Computed density of states near the Fermi level and work function across films that contain silver

Using VASP 6.6.1 and r2SCAN, we calculated the density of states near the Fermi level and work function of 12 films that contain silver, and the table that follows lists them for each crystal. All calculations start from structures that were relaxed with PBEsol in a previous step.

```
crystal,crystal structure,film,DOS within 0.2 eV of the Fermi level (states/eV per atom),work function (eV)
CoCu3Ag(100),–,"7 Å, Ag at the surface",0.436,4.4
ScZn2Ag3(110),–,"7 Å, Zn at the surface",0.586,4.2
Li2AgGe(110),Heusler,6.6 Å,0.380,3.9
AgInTe2(11-20),R-3m,8.4 Å,0.243,4.8
ZrAg(001),P4/nmm,19.6 Å,0.855,4.0
Al3Ag(010),R-3m,7.2 Å,0.273,4.2
ZrAgAu(110),–,"10 Å, Ag at the surface",0.634,4.4
AgRu(11-20),WC type,8.1 Å,0.948,4.3
AlCu2Ag2(110),I4mm,8.4 Å,0.362,4.6
MgAgSb(110),half-Heusler,4.6 Å,0.087,3.9
NiAg2Sn(100),Pmn2_1,6.8 Å,0.543,4.6
Ag3Sn(100),Pmmn,7.2 Å,0.283,4.5
```

A plot of the work function against the density of states near the Fermi level would show the points scattered without a clear trend.